## Calculated density, volume per atom and density of states near the Fermi level of crystals of space group Fm-3m

For 12 crystals of space group Fm-3m, the table gives density, volume per atom and density of states near the Fermi level. The values come from PBEsol calculations that I run in VASP 6.6.1. Unlike the other columns, the mean atomic mass follows directly from the formula.

| crystal | density (g/cm³) | mean atomic mass (u) | volume per atom (Å³) | DOS within 0.2 eV of the Fermi level (states/eV per atom) |
|---|---|---|---|---|
| Sr2TiNbO6 | 5.52 | 41.20 | 12.399 | 0.2 |
| Cu3Bi | 10.62 | 99.90 | 15.623 | 0.3 |
| V2SnPbO6 | 7.70 | 52.38 | 11.295 | 0.3 |
| Sr2TiReO6 | 6.95 | 50.53 | 12.074 | 0.4 |
| TiTaGe2O6 | 6.50 | 47.01 | 12.004 | 0.4 |
| Sr2CaOsO6 | 6.03 | 50.15 | 13.801 | 0.5 |
| ZrTaCl6 | 3.48 | 60.61 | 28.901 | 0.5 |
| Mg3WS6 | 3.54 | 44.91 | 21.037 | 0.5 |
| NaSr2NbS6 | 3.43 | 48.35 | 23.385 | 0.8 |
| CsRb3 | 1.78 | 97.33 | 90.887 | 1.0 |
| Mg2Sc6O | 3.04 | 37.15 | 20.303 | 1.1 |
| Au7W | 19.27 | 195.33 | 16.835 | 1.2 |

- As a rule, though not a strict one, a crystal with a higher density has a smaller volume per atom.
- Against this tendency, Au7W has a higher density than TiTaGe2O6 (19.27 g/cm³ against 6.50 g/cm³) and yet a larger volume per atom (16.835 Å³ against 12.004 Å³).
- The higher density of Au7W comes from its heavier atoms. They average 195.33 u, while those of TiTaGe2O6 average 47.01 u, and this more than makes up for the larger volume per atom of Au7W.
- The mean volume per atom is 13.646 Å³ among the crystals that contain oxygen (there are 6) and 32.778 Å³ among the others.
- The volume per atom is largest for CsRb3, at 90.887 Å³, and smallest for V2SnPbO6, at 11.295 Å³.